### Crystals that contain germanium: densities of states near the Fermi level

Below, the table shows the densities of states near the Fermi level of 20 crystals that contain germanium, as we calculate them with PBE in GPAW. The calculations use crystal structures that we relax beforehand with PBEsol. We obtain the mean atomic mass from the formula, not from the calculations.

```
crystal,structure,DOS within 0.2 eV of the Fermi level (states/eV per atom),mean atomic mass (u)
ZrSi2Ge3,I-4m2,0.482,60.88
GePb2C,P-4m2,0.313,124.76
Co3Pd2Si3Ge2,Cmmm,0.529,61.92
FeGe,P2_13,0.821,64.24
BaAlGe,I4_1md,0.643,78.98
CoPdSiGe,Pmn2_1,0.338,66.52
Co2NiPdGe4,Pm,0.320,71.69
PtGe2,Pnnm,0.351,113.45
Ge3C,C2/m,0.318,57.48
Pd3IrSi3Ge,Pm,0.233,83.55
WSiGe,P4/mmm,0.179,94.85
Ti2W2Si3Ge,Pm,0.447,77.54
Co6GeSnC2,P4/mmm,0.853,56.90
TiPt3Si3Ge,Pm,0.547,98.75
NiPdGe,P6_3/mmc,0.598,79.25
IrMoGe,P4/nmm,0.849,120.27
Pd2Ge,P6_3/mmc,0.508,95.16
Ca2CuGe,Amm2,0.567,54.08
ZnGeSn2N4,I-4,0.147,53.93
TiWGe,P-62m,0.881,101.45
```

The density of states near the Fermi level ranges from 0.147 states/eV per atom for ZnGeSn2N4 up to 0.881 states/eV per atom for TiWGe. For this set of crystals, knowing the density of states near the Fermi level tells us little about the mean atomic mass. GePb2C and Ge3C have nearly the same density of states near the Fermi level (0.313 states/eV per atom and 0.318 states/eV per atom), but their mean atomic masses differ clearly (124.76 u and 57.48 u).